The table lists Young's modulus, mean nearest-neighbour distance and bulk modulus for 13 crystals of three elements. All values were calculated with PBE in VASP.

| crystal | structure | Young's modulus (GPa) | mean nearest-neighbour distance (Å) | bulk modulus (GPa) |
|---|---|---|---|---|
| Nb3AlN4 | Pm-3m | 202 | 2.19 | 276.2 |
| Co2RhRu | P4/mmm | 336 | 2.58 | 235.6 |
| WMoSi4 | P2_1/m | 428 | 2.61 | 211.9 |
| SiGe5N8 | I-4 | 272 | 1.82 | 193.2 |
| Al4Ni3Cu | Im-3m | 180 | 2.52 | 150.1 |
| AlWBi | I4mm | 204 | 2.80 | 121.2 |
| Ti2AlGa | Cmmm | 177 | 2.81 | 116.1 |
| Li7Au2N3 | R-3m | 97 | 2.05 | 66.5 |
| NaAsF4 | R-3m | 49 | 2.18 | 57.8 |
| Zn2CdTe3 | P3m1 | 48 | 2.71 | 39.6 |
| Li2AgAs | Cmcm | 37 | 2.62 | 37.2 |
| PrMg2Cd | Heusler | 46 | 3.17 | 36.6 |
| KMnS2 | C2/c | 29 | 2.47 | 22.9 |

The Young's modulus ranges from 29 GPa for KMnS2 to 428 GPa for WMoSi4. Crystals with a higher bulk modulus tend to have a higher Young's modulus. Nb3AlN4 and WMoSi4 go against this. Nb3AlN4 has the higher bulk modulus (276.2 GPa against 211.9 GPa) but the lower Young's modulus (202 GPa against 428 GPa).